### Crystals that contain sulfur: band gaps

This table holds band gaps for 6 crystals that contain sulfur. The values come from PBE0 calculations in Quantum ESPRESSO 7.5. Crystal structures come from a prior relaxation with PBE. Mean atomic masses are taken from the formula and were not calculated.

| crystal | structure | mean atomic mass (u) | band gap (eV) |
|---|---|---|---|
| Zr2HfTiS8 | P-4m2 | 55.44 | 1.88 |
| Zn2CdS3 | P3m1 | 56.56 | 3.12 |
| La2SO2 | P-3m1 | 68.38 | 4.91 |
| NaLiSO | P3m1 | 19.50 | 2.19 |
| KLuS2 | R-3m | 69.55 | 4.13 |
| KYS2 | R-3m | 48.03 | 4.03 |

Where the mean atomic mass is higher, the band gap is mostly larger as well. Compare Zr2HfTiS8 and NaLiSO: the mean atomic mass is 55.44 u against 19.50 u, the band gap 1.88 eV against 2.19 eV, so Zr2HfTiS8 combines a higher mean atomic mass with a band gap that is smaller. The largest band gap belongs to La2SO2, the smallest to Zr2HfTiS8.